Calculated change in volume per atom and distance to the site's neighbours of point defects in crystals that contain oxygen

Listed below are 15 point defects in crystals that contain oxygen together with their change in volume per atom and distance to the site's neighbours, as calculated with PBE in Quantum ESPRESSO.

| crystal | crystal structure | defect | change in volume (%) | mean distance to neighbours (Å) |
|---|---|---|---|---|
| BaZrO3 | cubic perovskite | 16.7% As | 14.43 | 2.69 |
| MgZnO2 | Cm | 25% La, −2% biaxial strain in the (10-10) plane | 8.58 | 2.28 |
| Zn5CdO6 | P3m1 | Cl-doped, cell of 36 atoms | 3.97 | 2.46 |
| MgZn4O5 | R3m | 25% Ga | 2.75 | 1.99 |
| ZrO2 | Ccce | 25% Y, +1.5% biaxial strain in the (110) plane | 2.69 | 2.26 |
| HfTi3O8 | P2/m | 12.5% F | 2.68 | 2.17 |
| SnO2 | Pa-3 | In-doped, cell of 24 atoms | 1.29 | 2.19 |
| CaTi2PbO6 | P4mm | Al-doped, cell of 40 atoms | 1.22 | 2.36 |
| VO | R-3m | Ti-doped, cell of 32 atoms | 0.23 | 2.19 |
| MgZn3O4 | Pm | 25% N | 0.21 | 1.99 |
| AgO | P4_2/mmc | 25% B, −0.8% biaxial strain in the (001) plane | -0.17 | 2.12 |
| Ba2SrTi3O9 | P4mm | Ga-doped, cell of 30 atoms | -0.22 | 2.01 |
| NaFeO2 | C2/m | Ni-doped, cell of 32 atoms | -0.91 | 2.10 |
| Ag2PdP2O7 | C2/c | N-doped, cell of 24 atoms | -1.86 | 1.62 |
| ZrHfO4 | I-4m2 | Al-doped, cell of 30 atoms | -2.59 | 1.95 |

- The change in volume per atom is largest for BaZrO3 with 16.7% As (14.43 %) and smallest for Al-doped ZrHfO4 (-2.59 %).
- As a rule, crystals with a larger distance to the site's neighbours also tend to have a larger change in volume per atom, though the tendency is not strict.
- Compare Ti-doped VO with MgZn4O5 with 25% Ga. Although Ti-doped VO has the larger distance to the site's neighbours (2.19 Å versus 1.99 Å), its change in volume per atom of 0.23 % is smaller than that of MgZn4O5 with 25% Ga, which is 2.75 %.